## Defect formation energy, outward shift of the neighbours and maximum shift of a host atom for a set of point defects in crystals that contain tellurium

We report calculated defect formation energy, outward shift of the neighbours and maximum shift of a host atom for 6 point defects in crystals that contain tellurium. Calculations used PBE+D3(BJ) in GPAW 26.7.0.

\begin{tabular}{lrrrrr}
\hline
crystal & crystal structure & defect & defect formation energy (eV) & mean outward shift of neighbours (Å) & max. shift of a host atom (Å) \\
\hline
Ga4TeSe3 & P3m1 & Ga-on-Te antisite, cell of 32 atoms & 2.1 & -0.166 & 0.21 \\
Hf2TeSeS2 & P3m1 & Se-on-Te antisite (site 1 of 2), cell of 36 atoms & -0.8 & -0.050 & 0.05 \\
HfTeS & P3m1 & Te-on-S antisite, cell of 27 atoms & 1.5 & 0.068 & 0.07 \\
Al4TeSe2S & P3m1 & Se-on-S antisite, cell of 32 atoms & 0.4 & 0.063 & 0.06 \\
Mo4Te2Se3S3 & P3m1 & Se-on-S antisite (site 1 of 3), cell of 36 atoms & 0.4 & 0.042 & 0.04 \\
Ga4Te3Se & P3m1 & Ga-on-Te antisite (site 1 of 3), +2.25\% biaxial strain in the (0001) plane, cell of 32 atoms & 2.0 & 0.032 & 0.07 \\
\hline
\end{tabular}

The highest defect formation energy is found for the Ga-on-Te antisite in Ga4TeSe3, the lowest defect formation energy for the Se-on-Te antisite in Hf2TeSeS2. A higher defect formation energy is mostly accompanied by a larger maximum shift of a host atom. For the Se-on-S antisite in Mo4Te2Se3S3 and the Se-on-Te antisite in Hf2TeSeS2 the trend does not hold: the Se-on-S antisite in Mo4Te2Se3S3 has the higher defect formation energy (0.4 eV, -0.8 eV for the Se-on-Te antisite in Hf2TeSeS2), and its maximum shift of a host atom of 0.04 Å is smaller than the 0.05 Å of the Se-on-Te antisite in Hf2TeSeS2.